The table below gathers 15 films that contain tellurium and gives their ionisation energy and minimum direct gap, all calculated with HSE06 in VASP. The crystal structures used here had previously been brought to equilibrium with PBEsol.

```
crystal           crystal structure                     film  ionisation energy (eV)  minimum direct gap (eV)
HgTe(10-10)                wurtzite                   16.0 Å                   5.227                      0.8
RhAsTe(001)                   P2_13                    6.2 Å                   5.168                      0.8
Sc2Sb2Te5Se(010)                 Cm                    6.0 Å                   5.285                      0.9
InTe(101)                    I4/mcm                    5.4 Å                   4.926                      1.0
SnPb2TeSe2(100)                Imm2                    8.7 Å                   4.750                      1.1
GeSnTeSe(010)                   R3m                    8.4 Å                   4.861                      1.1
Sn2TeS(11-20)                  R-3m                    4.3 Å                   5.129                      1.9
Hg3Te2Se(11-20)                P3m1                    4.5 Å                   5.531                      1.9
Zn3Te2Se(10-10)                   –  11 Å, Se at the surface                   5.928                      2.5
GaCuTeS(11-20)                  R3m                    4.0 Å                   5.944                      2.7
ZnTe(10-10)                       –   7 Å, Te at the surface                   5.687                      2.7
MgCdTe2(11-20)                  R3m                    9.2 Å                   6.085                      2.7
Zn2TeSe(11-20)                 P3m1                    8.3 Å                   6.034                      2.9
Zn2TeS(11-20)                  P3m1                    4.0 Å                   6.460                      3.9
TeO2(001)                  P4_32_12                    9.3 Å                   6.096                      3.9
```

The ionisation energy spans a range from 4.750 eV for SnPb2TeSe2(100) up to 6.460 eV for Zn2TeS(11-20). There is a general trend linking the two properties. Crystals whose minimum direct gap is larger mostly have an ionisation energy that is higher too. The trend does not always hold. SnPb2TeSe2(100) has a larger minimum direct gap than HgTe(10-10) (1.1 eV against 0.8 eV), yet its ionisation energy is lower: 4.750 eV compared with 5.227 eV.